I computed the formation energy, minimum direct gap, mean nearest-neighbour distance and lattice parameter b for 6 crystals of space group P-1 with r2SCAN, using GPAW, and collect the results in the following table.

```
crystal     formation energy (eV/atom)  minimum direct gap (eV)  mean nearest-neighbour distance (Å)   b (Å)
SiGe2SnO8                       −2.020                    2.675                               1.8431  5.2906
HfSiGePbO8                      −2.193                    1.808                               1.8721  5.5217
Zn2PHO5                         −1.881                    4.103                               1.5130  5.6923
RbIn2AgBr8                      −1.179                    1.278                               2.7197  7.4012
NaAs3H2O9                       −1.312                    3.640                               1.5611  7.5963
Zn2PHSe5                        −0.351                    2.114                               2.0942  8.0290
```

The lattice parameter b is largest for Zn2PHSe5, with 8.0290 Å, and smallest for SiGe2SnO8, with 5.2906 Å. In most cases, the crystal with the larger lattice parameter b also has the higher formation energy. The tendency does not hold for HfSiGePbO8 and SiGe2SnO8: although the lattice parameter b of HfSiGePbO8 (5.5217 Å) is larger than that of SiGe2SnO8 (5.2906 Å), the formation energy of HfSiGePbO8 (−2.193 eV/atom) is lower than that of SiGe2SnO8 (−2.020 eV/atom). Averaged over the 3 crystals that contain hydrogen, the lattice parameter b is 7.1059 Å. The remaining crystals average 6.0712 Å.